Table of outward shift of the neighbours and maximum shift of a host atom for point defects in crystals that contain tantalum

This table gives the outward shift of the neighbours and maximum shift of a host atom of 10 point defects in crystals that contain tantalum as calculated with MACE-MPA-0 in MACE.

```
crystal      crystal structure                                               defect  mean outward shift of neighbours (Å)  max. shift of a host atom (Å)
HfTaCr4N6                 P3m1                  Hf-on-Ta antisite, cell of 48 atoms                                 0.015                            0.1
TaSiAs                  P4/nmm                  Si-on-Ta antisite, cell of 24 atoms                                 0.023                            0.1
TaNb3O8                   Cmmm           Nb vacancy (site 2 of 2), cell of 23 atoms                                 0.145                            0.3
LaYTa2O8                    P2    La-on-Ta antisite (site 2 of 2), cell of 24 atoms                                 0.293                            0.5
TiTaSi2                   R-3m                         Si vacancy, cell of 27 atoms                                 0.021                            0.0
TaB2                    P6/mmm                          B vacancy, cell of 23 atoms                                 0.005                            0.1
Ti3Ta3C4N2                P4mm  N vacancy (next to 2 Ta and 4 Ti), cell of 47 atoms                                 0.055                            0.1
Ba3MgTaNbO9               P3m1  O vacancy (next to 1 Mg and 1 Ta), cell of 29 atoms                                 0.162                            0.2
TaVO5                   P4/nmm                          V vacancy, cell of 27 atoms                                 0.035                            0.1
K2TaNbO6                P4/mmm           O vacancy (next to 2 Nb), cell of 39 atoms                                 0.175                            0.2
```

No crystal here exceeds the La-on-Ta antisite in LaYTa2O8 in outward shift of the neighbours, which reaches 0.293 Å, and none falls below the B vacancy in TaB2, which comes to 0.005 Å. Crystals with a larger outward shift of the neighbours tend to have a larger maximum shift of a host atom as well. Compare the Si vacancy in TiTaSi2 with the B vacancy in TaB2: although the Si vacancy in TiTaSi2 has the larger outward shift of the neighbours, 0.021 Å as opposed to 0.005 Å, its maximum shift of a host atom (0.0 Å) is smaller than that of the B vacancy in TaB2 (0.1 Å). A mean outward shift of the neighbours of 0.162 Å is found for the 5 crystals that contain oxygen, compared with 0.024 Å for all others.